### Calculated effective hole mass and band gap of crystals that contain tin

Below are 8 crystals that contain tin. For each one, GPAW calculations at the GLLB-SC level give the effective hole mass and band gap shown. Before these calculations, another method, r2SCAN, relaxed the structures.

```
crystal        structure  hole mass (mₑ)  band gap (eV)
HfSnTe2Se2            C2             0.7           1.06
SnPbO3              Amm2             1.1           2.87
Si5SnC6               C2             0.6           2.55
Si9Sn                I-4             0.2           1.04
Si3Ge5Sn2           Imm2             0.1           0.55
TiSnS4               I-4             1.0           2.07
BaSrSn      half-Heusler             0.7           1.03
Si14GeSn              Cm             0.2           0.63
```

Sort the table by band gap, and the effective hole mass mostly increases along with it. Compare Si5SnC6 and HfSnTe2Se2: the band gap is 2.55 eV for Si5SnC6 and 1.06 eV for HfSnTe2Se2, while the effective hole mass is 0.6 mₑ and 0.7 mₑ. So Si5SnC6 has the larger band gap but a smaller effective hole mass. Of all entries, SnPbO3 shows the largest band gap (2.87 eV) and Si3Ge5Sn2 the smallest (0.55 eV). A similar band gap does not guarantee a similar effective hole mass: Si9Sn and BaSrSn have 1.04 eV and 1.03 eV, but 0.2 mₑ and 0.7 mₑ.